The table below gives the work function and density of states near the Fermi level of 7 films that contain aluminium, all calculated with PBE+D3 in CP2K. The crystal structures themselves come from an earlier relaxation with PBE.

```
crystal	crystal structure	film	work function (eV)	DOS within 0.2 eV of the Fermi level (states/eV per atom)
CaAlSi(11-20)	P-6m2	10.5 Å	4.306	0.44
Al2Si(10-10)	CdI2 type	7.4 Å	4.278	0.37
AlAg(100)	P2/m	8.6 Å	4.190	0.40
LiAl3(111)	Cu3Au type	20.9 Å	4.155	0.39
Lu2Al2InAs(010)	Amm2	8.4 Å	3.822	0.33
Al4Cu(001)	C2/m	11.9 Å	4.481	0.40
MgAlAg2(110)	Heusler	4.6 Å	4.098	0.29
```

The density of states near the Fermi level ranges from 0.29 states/eV per atom for MgAlAg2(110) up to 0.44 states/eV per atom for CaAlSi(11-20). Broadly, the higher the density of states near the Fermi level, the larger the work function, though the rule is not strict. The trend breaks down for CaAlSi(11-20) and Al4Cu(001). Although CaAlSi(11-20) has the higher density of states near the Fermi level of the two (0.44 states/eV per atom and 0.40 states/eV per atom), its work function is smaller than that of Al4Cu(001) (4.306 eV and 4.481 eV).